# Computed volume per atom, band gap and density of selected crystals that contain oxygen

The table below lists the volume per atom, band gap and density of 8 crystals that contain oxygen, calculated with AM05 in SIESTA 5.4.2. The mean atomic mass is taken from the formula of each crystal, not from the calculations.

```
crystal           volume per atom (Å³)  band gap (eV)  mean atomic mass (u)  density (g/cm³)
SiO2 (P3_121)                   12.325            5.8                  20.0              2.7
VSbO5 (Pm)                      12.698            0.4                  36.1              4.7
SnO2 (Pbcn)                     12.271            0.7                  50.2              6.8
GeSnO4 (P-42_1m)                11.125            0.3                  42.6              6.4
KLaTi2O6 (Amm2)                 11.904            1.9                  37.0              5.2
La2B4BrClO8 (P1)                13.719            3.9                  35.3              4.3
LuAl2InO6 (R3)                  10.175            2.7                  44.0              7.2
TaPb2SbO6 (Amm2)                16.138            0.5                  81.3              8.4
```

Taken as a whole, the table shows a tendency for the density to be higher in crystals whose mean atomic mass is higher. SnO2 goes against this trend. Its mean atomic mass is higher than that of LuAl2InO6, 50.2 u against 44.0 u. Yet its density is lower, 6.8 g/cm³ against 7.2 g/cm³. Density is the mean atomic mass divided by the volume per atom. For SnO2 the volume per atom is 12.271 Å³, and for LuAl2InO6 it is 10.175 Å³. The extra room taken by each atom of SnO2 makes it the less dense crystal even though its atoms are heavier. The density is highest for TaPb2SbO6 and lowest for SiO2, with values of 8.4 g/cm³ and 2.7 g/cm³.